# Change in volume per atom, distance to the site's neighbours, substitution energy and density of states near the Fermi level in point defects in crystals that contain platinum

The table lists the change in volume per atom, distance to the site's neighbours, substitution energy and density of states near the Fermi level of 10 point defects in crystals that contain platinum. All values were calculated with r2SCAN+D3(BJ) in VASP.

```
crystal   crystal structure                      defect  change in volume (%)  mean distance to neighbours (Å)  substitution energy (eV)  DOS within 0.4 eV of the Fermi level (states/eV per atom)
PtTe2             CdI2 type   I-doped, cell of 27 atoms                 1.381                           2.8510                      0.47                                                      0.367
PtTeSe                 P3m1  Rh-doped, cell of 27 atoms                -0.394                           2.5720                     -0.34                                                      0.253
Pt3TeSe5               P3m1  Bi-doped, cell of 36 atoms                 2.720                           2.8204                      1.09                                                      0.237
ZrPt2Se6              P-3m1   V-doped, cell of 36 atoms                -2.672                           2.5852                      2.48                                                      0.198
PtSe2             CdI2 type  Rh-doped, cell of 27 atoms                -2.281                           2.4830                     -0.33                                                      0.172
Pt3Se5S                  Cm  As-doped, cell of 27 atoms                -3.102                           2.5067                      0.22                                                      0.170
Pt2SnSe6              P-3m1  Sb-doped, cell of 36 atoms                -0.345                           2.6265                      0.32                                                      0.157
PtSnSe3S               P3m1   P-doped, cell of 24 atoms                -4.131                           2.5868                      1.58                                                      0.146
Pt4Se5S3               P3m1   P-doped, cell of 36 atoms                -2.996                           2.3880                      0.26                                                      0.142
PtSnSe4                P2/m  Zr-doped, cell of 24 atoms                 0.270                           2.7024                     -2.54                                                      0.063
```

- The change in volume per atom is largest for Bi-doped Pt3TeSe5, 2.720 %, and smallest for P-doped PtSnSe3S, -4.131 %.
- In most cases a larger change in volume per atom goes with a larger distance to the site's neighbours. This is a tendency, not a law.
- Not every pair fits. For Rh-doped PtSe2 the change in volume per atom is -2.281 % and the distance to the site's neighbours is 2.4830 Å. For P-doped PtSnSe3S they are -4.131 % and 2.5868 Å. The distance to the site's neighbours of Rh-doped PtSe2 is smaller, although its change in volume per atom is larger.
- The mean change in volume per atom is 1.236 % for the 3 crystals that contain tellurium, and -2.180 % for the rest.

All defects carry no charge. Energies are given for exchange of atoms with the pure elements.